### Work function and density of states near the Fermi level: results for films that contain molybdenum

For 14 films that contain molybdenum, we calculated work function and density of states near the Fermi level with PBEsol in VASP 6.6.1. The results are in the table.

```
crystal           crystal structure                     film  work function (eV)  DOS within 0.2 eV of the Fermi level (states/eV per atom)
W3MoSi8(010)                   Cmmm                   11.7 Å                4.48                                                       0.45
WMo3N4(11-20)                 P-6m2                    5.7 Å                4.35                                                       0.57
WMoSi4(0001)                      –   9 Å, Mo at the surface                4.27                                                       0.49
NbW2Mo(010)                       –   9 Å, Nb at the surface                4.74                                                       0.71
W6Mo(110)                      C2/m                   13.0 Å                4.64                                                       0.67
TiMoN2(11-20)                 P-6m2                    5.2 Å                3.31                                                       0.68
Ta3WMo(100)                       –   7 Å, Mo at the surface                4.19                                                       0.96
Zr3W2MoC6(11-20)                  –   9 Å, Mo at the surface                3.75                                                       0.58
Ti2Mo5(001)                       –  11 Å, Ti at the surface                3.41                                                       0.95
HfMoSi(001)                    Pnma                    8.1 Å                4.37                                                       0.61
WMo(001)                       Imma                    4.4 Å                4.55                                                       0.86
FePt2Mo(110)                 P4/mmm                    5.7 Å                4.97                                                       0.97
Mo5As4(110)                    I4/m                   13.5 Å                4.21                                                       0.57
W2Mo3(100)                     C2/m                   19.2 Å                4.17                                                       0.68
```

The work function is largest for FePt2Mo(110), with 4.97 eV, and smallest for TiMoN2(11-20), with 3.31 eV. In this set, the work function does not follow the density of states near the Fermi level in any clear way. W6Mo(110) and TiMoN2(11-20) have nearly the same density of states near the Fermi level (0.67 states/eV per atom and 0.68 states/eV per atom). Their work function differs clearly: 4.64 eV against 3.31 eV.